Films with (010) faces: density of states near the Fermi level and work function

The table below covers 18 films with (010) faces. For each one it gives the density of states near the Fermi level and work function as I computed them with PBE in GPAW. The structures were relaxed beforehand with PBEsol, not with the method used for these values.

| crystal | crystal structure | film | DOS within 0.2 eV of the Fermi level (states/eV per atom) | work function (eV) |
|---|---|---|---|---|
| In3Sn(010) | Cm | 8.3 Å | 0.27 | 4.07 |
| Pd3P(010) | – | 7 Å, Pd at the surface | 0.37 | 4.69 |
| InSn(010) | C2/m | 11.5 Å | 0.41 | 3.85 |
| CoCuSi2(010) | Pmn2_1 | 10.3 Å | 0.43 | 4.57 |
| CoB(010) | Cmcm | 14.3 Å | 0.50 | 5.06 |
| CoNiSi2(010) | Pmc2_1 | 11.5 Å | 0.50 | 4.20 |
| TiGe2(010) | – | 11 Å, Ge at the surface | 0.52 | 4.53 |
| Y2AlSi2Sn(010) | C2/m | 4.2 Å | 0.53 | 3.28 |
| YPt(010) | Pnma | 6.7 Å | 0.55 | 3.68 |
| TiSiGe(010) | C2/c | 8.4 Å | 0.57 | 4.45 |
| TiAl4Ni(010) | Amm2 | 7.8 Å | 0.59 | 4.23 |
| TaW2Mo(010) | – | 9 Å, Mo at the surface | 0.71 | 4.56 |
| TiSi2(010) | Fddd | 4.1 Å | 0.74 | 4.39 |
| CuF2(010) | P2_1/c | 11.6 Å | 0.79 | 7.17 |
| TiSi(010) | – | 8 Å, Ti at the surface | 0.84 | 3.55 |
| FeCo(010) | Imma | 4.0 Å | 0.84 | 3.55 |
| TaWSi2Ge2(010) | Amm2 | 4.6 Å | 0.85 | 4.47 |
| Co4SiGe3(010) | Cm | 5.5 Å | 0.92 | 4.54 |

Of all the entries, Co4SiGe3(010) comes out with the highest density of states near the Fermi level (0.92 states/eV per atom), while the lowest density of states near the Fermi level belongs to In3Sn(010) (0.27 states/eV per atom). I can't see any clear relation between the work function and the density of states near the Fermi level in this table. Averaged over the 3 crystals that contain tin, the density of states near the Fermi level is 0.40 states/eV per atom. For the rest it is 0.65 states/eV per atom.